# Calculated mean nearest-neighbour distance and work function for films with (010) faces

For 12 films with (010) faces I calculated the mean nearest-neighbour distance and work function with PBEsol, using Quantum ESPRESSO. The results are in the table.

| crystal | crystal structure | film | mean nearest-neighbour distance (Å) | work function (eV) |
|---|---|---|---|---|
| TaWMo(010) | Amm2 | 9.0 Å | 2.698 | 4.74 |
| Ge2Sb2Te5(010) | Cm | 9.0 Å | 2.794 | 4.66 |
| Ru2P(010) | Pnma | 3.8 Å | 2.325 | 4.87 |
| RuWO4(010) | Cmmm | 13.7 Å | 1.948 | 5.32 |
| Pd3Ir(010) | P2_1/m | 3.9 Å | 2.547 | 5.30 |
| NiPdGe2(010) | Pmc2_1 | 6.0 Å | 2.411 | 4.31 |
| Mg3Cu5(010) | Amm2 | 6.0 Å | 2.537 | 4.08 |
| SrFeCuO3(010) | Amm2 | 5.9 Å | 1.948 | 3.76 |
| AgAu2(010) | Immm | 4.1 Å | 2.816 | 5.19 |
| ZrNb3(010) | Cmmm | 4.8 Å | 2.738 | 4.49 |
| V2CoSe4(010) | C2/m | 8.3 Å | 2.337 | 4.89 |
| Zr3HfNbN5(010) | Imm2 | 4.5 Å | 2.189 | 2.87 |

Pd3Ir(010) and Mg3Cu5(010) had nearly the same mean nearest-neighbour distance (2.547 Å and 2.537 Å) but clearly different work function: 5.30 eV against 4.08 eV. There was no clear trend between the mean nearest-neighbour distance and the work function in this set.